## Computed ionisation energy, surface energy and electron affinity for a set of films with (110) faces that contain selenium

The table below collects the calculated ionisation energy, surface energy and electron affinity of 13 films with (110) faces that contain selenium, obtained with PBE in Quantum ESPRESSO.

```
crystal          crystal structure    film  ionisation energy (eV)  surface energy (J/m²)  electron affinity (eV)
CaSe(110)                rock salt   8.4 Å                    4.52                   0.75                     2.4
PbSe(110)                rock salt  10.9 Å                    4.48                   0.43                     4.3
AlCuSe2(110)                 I-42d  10.0 Å                    5.33                   0.35                     4.1
ZnSe2(110)                    Pa-3   6.7 Å                    5.08                   0.34                     4.3
ZnSe(110)              zinc blende  12.2 Å                    5.69                   0.31                     4.1
Li3PSe2S2(110)                Fmm2  11.6 Å                    5.93                   0.30                     3.7
Pb6Te2SeS3(110)               P2/m  11.5 Å                    4.66                   0.29                     4.1
CaSeO3(110)                   Pnma   5.2 Å                    6.36                   0.27                     1.8
CdSe(110)              zinc blende  10.9 Å                    5.67                   0.27                     4.5
TiSnSe4(110)                  Imma   8.0 Å                    5.79                   0.19                     5.5
KAg3Se2(110)                  C2/m  12.7 Å                    4.78                   0.18                     3.3
GeSnSe2(110)                Cmc2_1   8.3 Å                    4.58                   0.16                     3.8
HgSe(110)              zinc blende  11.1 Å                    5.30                   0.14                     5.0
```

No clear connection between the surface energy and the ionisation energy appears in these data. With 6.36 eV, CaSeO3(110) has the highest ionisation energy in the table, and PbSe(110) has the lowest, at 4.48 eV.